Here we look at 17 films that contain carbon. For each one, the density of states near the Fermi level and work function were computed with PBE, using VASP, and the results are collected in the table.

```
crystal,crystal structure,film,DOS within 0.2 eV of the Fermi level (states/eV per atom),work function (eV)
Si2GeC(11-20),R3m,5.2 Å,0.32,4.786
Ta2Nb2CN3(010),–,"12 Å, C at the surface",0.34,4.495
Ti2CN(10-10),R-3m,4.4 Å,0.77,4.210
HfTa2C3(001),Immm,14.4 Å,0.29,4.197
HfTaNbC3(001),–,"10 Å, Nb at the surface",0.36,4.131
Fe3C(100),–,"8 Å, Fe at the surface",0.92,4.118
ZrTa5C6(100),C2/m,14.4 Å,0.39,4.081
TiC(110),rock salt,7.7 Å,0.43,4.067
HfVWC3(11-20),P3m1,6.3 Å,0.57,3.916
Ta2VC3(001),Immm,9.3 Å,0.54,3.893
Nb2CN(11-20),P3m1,9.9 Å,0.56,3.834
Hf5Nb3V2C10(11-20),–,"8 Å, V at the surface",0.30,3.821
NbVC2(110),P4/mmm,6.5 Å,0.64,3.750
TaNbC2(110),P4/mmm,11.2 Å,0.36,3.625
ZrHfCN(100),Pmn2_1,9.7 Å,0.46,3.542
LaNiC2(010),Amm2,4.6 Å,0.74,3.310
Zr2InTlC2N2(110),–,"9 Å, Tl at the surface",0.38,3.240
```

For work function, the table runs from 3.240 eV for Zr2InTlC2N2(110) up to 4.786 eV for Si2GeC(11-20). For work function and density of states near the Fermi level, this table shows no clear relation.